**Calculated band gap, formation energy and volume per atom of crystals of space group Pa-3**

For 6 crystals of space group Pa-3, the table gives the band gap, formation energy and volume per atom as calculated with rSCAN in VASP 6.6.1.

| crystal | band gap (eV) | formation energy (eV/atom) | volume per atom (Å³) |
|---|---|---|---|
| SiP2 | 0.000 | -0.140 | 15.6 |
| CdS2 | 1.582 | -0.488 | 21.3 |
| SiSb2 | 0.000 | 0.281 | 25.1 |
| CdO2 | 1.861 | -0.701 | 12.6 |
| CdSe2 | 0.998 | -0.450 | 24.9 |
| CdTe2 | 0.695 | -0.299 | 31.5 |

In general, the band gap is smaller for crystals whose formation energy is higher.